Worked example: the heat capacity at 300 K, volume per atom and transverse speed of sound of crystals that contain antimony

The table below lists the heat capacity at 300 K, volume per atom and transverse speed of sound of 15 crystals that contain antimony. All values were calculated with PET-OMAD-S in UPET.

```
crystal                isobaric heat capacity at 300 K (J/(K·mol of atoms))  volume per atom (Å³)  transverse speed of sound (km/s)
B3SbAs2 (I-4m2)                                                          18                14.952                             3.968
Al3Sb2P (I-4m2)                                                          22                25.899                             2.872
Ca3SbN (Pm-3m)                                                           23                22.145                             3.737
Nb2Fe2SbAs (P-4m2)                                                       23                16.059                             3.052
GaSb (zinc blende)                                                       24                28.513                             2.161
Ti3Sb (Pm-3n)                                                            24                17.090                             2.364
Ga2InSb3 (Imm2)                                                          24                30.438                             2.003
YSc3Sb4 (Pm-3m)                                                          24                25.631                             2.477
ScSb (rock salt)                                                         24                24.422                             2.533
Ca2Mg3CdSb4 (Cm)                                                         24                27.672                             2.366
K3NaMg4Sb4 (I4mm)                                                        25                30.176                             2.052
BaCd2Sb2 (P-3m1)                                                         25                31.416                             1.422
LuPdSb (half-Heusler)                                                    25                22.312                             2.016
Mg2Ag2BiSb (P-4m2)                                                       25                23.444                             1.443
MgAgSb (half-Heusler)                                                    25                22.565                             1.564
```

There is a general tendency for the heat capacity at 300 K to be lower where the transverse speed of sound is higher. Not every crystal fits this picture. For K3NaMg4Sb4 the transverse speed of sound is 2.052 km/s, which is higher than the 2.003 km/s of Ga2InSb3, but for Ga2InSb3 the heat capacity at 300 K is 24 J/(K·mol of atoms), and that of K3NaMg4Sb4, 25 J/(K·mol of atoms), is higher. Averaged over the 4 crystals that contain magnesium, the transverse speed of sound comes to 1.856 km/s, compared with 2.600 km/s for the others.